This table contains calculated values of density of states near the Fermi level, degree of spin polarisation near the Fermi level and maximum atomic spin moment for 12 crystals that contain nickel. The calculations used SCAN and were carried out in VASP. The geometries are those obtained from an earlier relaxation with PBE. Mean atomic mass is listed for reference. It is determined by the formula and not by the calculations.

```json
[
  {"crystal": "NiPd", "structure": "R-3m", "DOS within 0.2 eV of the Fermi level (states/eV per atom)": 1.3, "degree of spin polarisation (%)": 79.00, "max. spin moment of an atom (μB)": 0.975, "mean atomic mass (u)": 82.6},
  {"crystal": "Ni3Pd", "structure": "Fm-3m", "DOS within 0.2 eV of the Fermi level (states/eV per atom)": 1.0, "degree of spin polarisation (%)": 73.36, "max. spin moment of an atom (μB)": 0.809, "mean atomic mass (u)": 70.6},
  {"crystal": "FeNi", "structure": "P3m1", "DOS within 0.2 eV of the Fermi level (states/eV per atom)": 0.8, "degree of spin polarisation (%)": 66.41, "max. spin moment of an atom (μB)": 2.806, "mean atomic mass (u)": 57.3},
  {"crystal": "Fe4CoNi2", "structure": "R-3m", "DOS within 0.2 eV of the Fermi level (states/eV per atom)": 0.8, "degree of spin polarisation (%)": 65.97, "max. spin moment of an atom (μB)": 3.005, "mean atomic mass (u)": 57.1},
  {"crystal": "Ni3Pd", "structure": "P6_3/mmc", "DOS within 0.2 eV of the Fermi level (states/eV per atom)": 0.8, "degree of spin polarisation (%)": 63.83, "max. spin moment of an atom (μB)": 0.952, "mean atomic mass (u)": 70.6},
  {"crystal": "Ni3Pd", "structure": "Pmmn", "DOS within 0.2 eV of the Fermi level (states/eV per atom)": 0.7, "degree of spin polarisation (%)": 61.76, "max. spin moment of an atom (μB)": 0.923, "mean atomic mass (u)": 70.6},
  {"crystal": "InCoNi", "structure": "P6_3/mmc", "DOS within 0.2 eV of the Fermi level (states/eV per atom)": 1.0, "degree of spin polarisation (%)": 59.05, "max. spin moment of an atom (μB)": 1.588, "mean atomic mass (u)": 77.5},
  {"crystal": "FeNiB", "structure": "Fmmm", "DOS within 0.2 eV of the Fermi level (states/eV per atom)": 0.5, "degree of spin polarisation (%)": 46.41, "max. spin moment of an atom (μB)": 2.405, "mean atomic mass (u)": 41.8},
  {"crystal": "Ba2FeNiO6", "structure": "P4/mmm", "DOS within 0.2 eV of the Fermi level (states/eV per atom)": 0.6, "degree of spin polarisation (%)": 40.54, "max. spin moment of an atom (μB)": 3.175, "mean atomic mass (u)": 48.5},
  {"crystal": "NiCu2Pt", "structure": "P3m1", "DOS within 0.2 eV of the Fermi level (states/eV per atom)": 0.5, "degree of spin polarisation (%)": 39.70, "max. spin moment of an atom (μB)": 1.051, "mean atomic mass (u)": 95.2},
  {"crystal": "Co3Ni3Ru2", "structure": "P4mm", "DOS within 0.2 eV of the Fermi level (states/eV per atom)": 0.8, "degree of spin polarisation (%)": 32.38, "max. spin moment of an atom (μB)": 2.021, "mean atomic mass (u)": 69.4},
  {"crystal": "Mn2CoNi", "structure": "Pmm2", "DOS within 0.2 eV of the Fermi level (states/eV per atom)": 1.1, "degree of spin polarisation (%)": 9.57, "max. spin moment of an atom (μB)": 2.979, "mean atomic mass (u)": 56.9}
]
```

Maximum atomic spin moment and mean atomic mass tend to move in opposite directions in this table. NiCu2Pt and Ni3Pd (Fm-3m) deviate from this tendency. NiCu2Pt has the larger maximum atomic spin moment of the two (1.051 μB against 0.809 μB), yet its mean atomic mass is higher than that of Ni3Pd (Fm-3m) (95.2 u against 70.6 u).

Another exception occurs for Fe4CoNi2 relative to FeNiB. Maximum atomic spin moment: 3.005 μB for Fe4CoNi2, 2.405 μB for FeNiB, so the maximum atomic spin moment of Fe4CoNi2 is larger. Mean atomic mass: 57.1 u for Fe4CoNi2, 41.8 u for FeNiB, so the mean atomic mass of Fe4CoNi2 is higher. The largest maximum atomic spin moment in the table belongs to Ba2FeNiO6 (3.175 μB), the smallest to Ni3Pd (Fm-3m) (0.809 μB).